Values: density of states near the Fermi level and distance to the site's neighbours of 10 point defects in crystals that contain silicon, obtained from PBEsol calculations run in VASP.

| crystal | crystal structure | defect | DOS within 0.4 eV of the Fermi level (states/eV per atom) | mean distance to neighbours (Å) |
|---|---|---|---|---|
| MoSi | P2_13 | 6.25% Bi | 0.64 | 2.89 |
| Si7Ge | R-3m | Mg-doped, cell of 32 atoms | 0.49 | 2.69 |
| HfTi2NiSi4 | Pm | 12.5% Mn | 0.57 | 2.59 |
| NiPdSi2 | Pmm2 | 25% C | 0.34 | 2.53 |
| SiSn | P3m1 | Ga-doped, cell of 24 atoms | 0.16 | 2.52 |
| CoNiSi4 | Pmmn | Ru-doped, cell of 24 atoms | 0.24 | 2.40 |
| HfTiSiC | Pmn2_1 | 25% O | 0.49 | 2.36 |
| NbPdSi | Pnma | 12.5% Ni | 0.57 | 2.35 |
| Si3C | P-4m2 | 8.33% P, +1.2% biaxial strain in the (001) plane | 0.15 | 2.29 |
| Si5GeC4 | Cm | B-doped, cell of 30 atoms | 0.06 | 1.97 |

The distance to the site's neighbours ranges from 1.97 Å for B-doped Si5GeC4 to 2.89 Å for MoSi with 6.25% Bi. Broadly, density of states near the Fermi level and distance to the site's neighbours rise together, so a higher density of states near the Fermi level usually means a larger distance to the site's neighbours. Compare NbPdSi with 12.5% Ni and NiPdSi2 with 25% C: the density of states near the Fermi level is 0.57 states/eV per atom against 0.34 states/eV per atom, so higher for NbPdSi with 12.5% Ni, but the distance to the site's neighbours of NbPdSi with 12.5% Ni, 2.35 Å, is smaller than the 2.53 Å of NiPdSi2 with 25% C. Averaged over the 3 crystals that contain carbon, the distance to the site's neighbours is 2.21 Å, against 2.57 Å for the remainder.